# Films with (10-10) faces: density of states near the Fermi level and maximum atomic spin moment

The table below holds the density of states near the Fermi level and maximum atomic spin moment for 15 films with (10-10) faces. All values are computed with PBEsol in Quantum ESPRESSO.

| crystal | crystal structure | film | DOS within 0.2 eV of the Fermi level (states/eV per atom) | max. spin moment of an atom (μB) |
|---|---|---|---|---|
| MnSb(10-10) | NiAs type | 6.9 Å | 0.584 | 3.27 |
| Cr3Te2Se(10-10) | – | 10 Å, Se at the surface | 0.610 | 3.51 |
| MnCoS2(10-10) | P-3m1 | 11.3 Å | 0.632 | 2.38 |
| FeGe(10-10) | P6/mmm | 11.3 Å | 0.876 | 1.82 |
| MnPdGe(10-10) | P-62m | 16.2 Å | 0.420 | 3.53 |
| MnSe(10-10) | NiAs type | 6.5 Å | 0.554 | 3.66 |
| VSe(10-10) | NiAs type | 15.8 Å | 1.061 | 1.76 |
| CrTe(10-10) | NiAs type | 3.5 Å | 0.334 | 3.61 |
| FeNi(10-10) | R-3m | 3.6 Å | 1.176 | 2.85 |
| CrPdSb2(10-10) | P-3m1 | 7.1 Å | 0.554 | 3.02 |
| CoNi(10-10) | R-3m | 4.9 Å | 1.374 | 1.91 |
| CoAg(10-10) | NiAs type | 4.6 Å | 1.258 | 1.83 |
| CoCu(10-10) | P-3m1 | 6.5 Å | 0.785 | 1.81 |
| Ni(10-10) | hcp | 8.5 Å | 1.767 | 0.75 |
| CrPtSb2(10-10) | P-3m1 | 10.7 Å | 0.488 | 3.17 |

Crystals with a higher density of states near the Fermi level mostly have a smaller maximum atomic spin moment. Against this tendency, the maximum atomic spin moment of FeNi(10-10) (2.85 μB) is larger than that of CoCu(10-10) (1.81 μB), although FeNi(10-10) has a higher density of states near the Fermi level (1.176 states/eV per atom against 0.785 states/eV per atom). The density of states near the Fermi level ranges from 0.334 states/eV per atom for CrTe(10-10) up to 1.767 states/eV per atom for Ni(10-10).